## Computed defect formation energy, outward shift of the neighbours, maximum shift of a host atom and gap between filled and empty levels for point defects in crystals that contain cadmium

The defect formation energy, outward shift of the neighbours, maximum shift of a host atom and gap between filled and empty levels in this table rest on calculations with PBEsol in VASP and cover 11 point defects in crystals that contain cadmium.

```
crystal     crystal structure                                                                   defect  defect formation energy (eV)  mean outward shift of neighbours (Å)  max. shift of a host atom (Å)  gap between filled and empty levels (eV)
ZnCdC4S4N4                I-4                                              C vacancy, cell of 27 atoms                           1.9                                  -0.3                          0.997                                     0.623
Cd4Te2SeS                Pmm2                                             Te vacancy, cell of 31 atoms                           2.2                                  -0.1                          0.819                                     0.944
Cd3SeS2                  P3m1                                S vacancy (site 1 of 4), cell of 35 atoms                           2.7                                  -0.4                          0.817                                     0.686
MgCd2SeS2                  Cm  Se vacancy, −2.4% biaxial strain in the (11-20) plane, cell of 23 atoms                           2.4                                  -0.3                          0.600                                     1.217
MgZnCd2O4                  Pm                      O vacancy (next to 3 Cd and 1 Mg), cell of 31 atoms                           2.8                                  -0.2                          0.303                                     1.385
Cd4TeSeS2                 R3m                      Cd vacancy (next to 1 S and 3 Se), cell of 31 atoms                           3.0                                  -0.2                          0.217                                     0.000
MgZn3CdSe5               Imm2                        Cd-on-Zn antisite (site 2 of 3), cell of 30 atoms                           0.2                                   0.2                          0.174                                     1.170
CdZnS2                   P3m1                                      Cd-on-Zn antisite, cell of 36 atoms                           0.3                                   0.2                          0.159                                     1.319
CsCdCl3      cubic perovskite                                             Cd vacancy, cell of 39 atoms                           4.6                                   0.2                          0.159                                     0.000
Cd2TeSe                 P-4m2                                      Se-on-Te antisite, cell of 32 atoms                          -0.4                                  -0.1                          0.130                                     0.375
Mg4ZnCdO6                P2/m                                O vacancy (site 3 of 4), cell of 23 atoms                           6.7                                   0.0                          0.033                                     0.346
```

As a rule, the maximum shift of a host atom is smaller where the outward shift of the neighbours is larger, with some exceptions. One exception involves the Cd-on-Zn antisite in MgZn3CdSe5 and the Se-on-Te antisite in Cd2TeSe. The outward shift of the neighbours of the Cd-on-Zn antisite in MgZn3CdSe5 (0.2 Å) exceeds that of the Se-on-Te antisite in Cd2TeSe (-0.1 Å), while its maximum shift of a host atom (0.174 Å) is larger than that of the Se-on-Te antisite in Cd2TeSe (0.130 Å). The Te vacancy in Cd4Te2SeS and the Se vacancy in MgCd2SeS2 also break the tendency. The outward shift of the neighbours of the Te vacancy in Cd4Te2SeS is larger (-0.1 Å against -0.3 Å), but its maximum shift of a host atom is larger, at 0.819 Å against 0.600 Å. All defects carry no charge. Their energies assume that atoms are exchanged with the pure elements.